Here we look at 17 nitrogen-doped crystals that contain oxygen. For each one, HSE06 calculations in the unnamed plane-wave code gave the maximum atomic spin moment and gap between filled and empty levels shown in the table. The structures used here come from an earlier relaxation with r2SCAN, a different method.

| crystal | crystal structure | defect | max. spin moment of an atom (μB) | gap between filled and empty levels (eV) |
|---|---|---|---|---|
| CaFe2Si4O12 | C2 | N-doped, cell of 38 atoms | 4.08 | 2.18 |
| MgSb2O6 | P4_2/mnm | N-doped, cell of 36 atoms | 0.71 | 3.23 |
| ThO2 | fluorite | N-doped, cell of 24 atoms | 0.64 | 0.00 |
| SnO2 | I4_1/amd | N-doped, cell of 30 atoms | 0.73 | 2.96 |
| Y2Ti2O7 | Fd-3m | N-doped, cell of 44 atoms | 0.60 | 2.28 |
| Lu2TaNbO8 | P2 | N-doped, cell of 24 atoms | 0.55 | 2.32 |
| ZnWO4 | P2/c | N-doped, cell of 24 atoms | 0.57 | 1.87 |
| Ta2O5 | Cmmm | N-doped, cell of 28 atoms | 0.60 | 2.75 |
| InGaZnO4 | R3m | N-doped, cell of 28 atoms | 0.56 | 0.00 |
| GeSnO4 | P2/c | N-doped, cell of 24 atoms | 0.67 | 3.27 |
| MgSc2GeO6 | P2_1/c | N-doped, cell of 40 atoms | 0.61 | 2.97 |
| MgGeSnO5 | Amm2 | N-doped, cell of 48 atoms | 0.67 | 3.24 |
| VS2O8 | R3 | N-doped, cell of 33 atoms | 0.82 | 2.57 |
| MgZnO2 | P3m1 | N-doped, cell of 36 atoms | 0.55 | 2.08 |
| CuPb2TeO6 | I4/m | N-doped, cell of 50 atoms | 0.77 | 0.00 |
| MnIn2O4 | spinel | N-doped, cell of 28 atoms | 4.14 | 1.41 |
| CdSnO3 | R-3 | N-doped, cell of 40 atoms | 0.74 | 2.30 |

Averaged over the 3 crystals that contain germanium, the gap between filled and empty levels is 3.16 eV. The remaining crystals average 1.85 eV. Compare the gap between filled and empty levels and maximum atomic spin moment columns: no clear pattern links them.